### Table of band gaps for crystals of space group P3m1 that contain selenium

I ran r2SCAN+D3(BJ) calculations in VASP 6.6.1 for 17 crystals of space group P3m1 that contain selenium and collected their band gaps in the table below. Structural relaxation was done separately, with PBE+D3(BJ), before the calculations reported here. The column with the mean atomic mass comes from the formula alone. Some of these crystals exist only on paper, and calculations like these do not show which of them can be made.

```
crystal	mean atomic mass (u)	band gap (eV)
Al4TeSe2S	53	0.882
Ga4SeS3	57	1.721
Ga3InSeS3	62	1.563
Sn2SeS3	69	0.899
Ga2In2Se3S	80	0.852
Sn4Se5S3	80	0.939
Sn2Se3S	84	0.806
Sn2TeSeS2	85	0.000
Sn4Te3SeS4	89	0.000
In4TeSeS2	91	0.534
Ga4Te3Se	93	0.481
In4TeSe2S	97	0.623
Ga4Tl4Se5S3	99	0.347
InAuSeS	106	0.000
HgSnSe3	111	0.000
GaTlTeSe	120	0.000
Bi6TeSe5	148	0.000
```

I compared Sn2Se3S and Sn2TeSeS2: the mean atomic mass is 84 u for Sn2Se3S and 85 u for Sn2TeSeS2, nearly equal, while the band gap is 0.806 eV for Sn2Se3S and 0.000 eV for Sn2TeSeS2. I see a tendency for the band gap to run against the mean atomic mass: where the mean atomic mass is higher, the band gap is mostly smaller. One exception is In4TeSe2S: its mean atomic mass is higher than that of Sn2TeSeS2 (97 u against 85 u), yet its band gap is larger (0.623 eV against 0.000 eV). Ga4Tl4Se5S3 and Sn4Te3SeS4 do not follow the tendency either. With 99 u against 89 u, Ga4Tl4Se5S3 has the higher mean atomic mass, but its band gap is larger, at 0.347 eV compared with 0.000 eV for Sn4Te3SeS4. I split the table into the 13 crystals that contain sulfur and the remainder. The mean band gap is 0.705 eV in the first group and 0.120 eV in the second.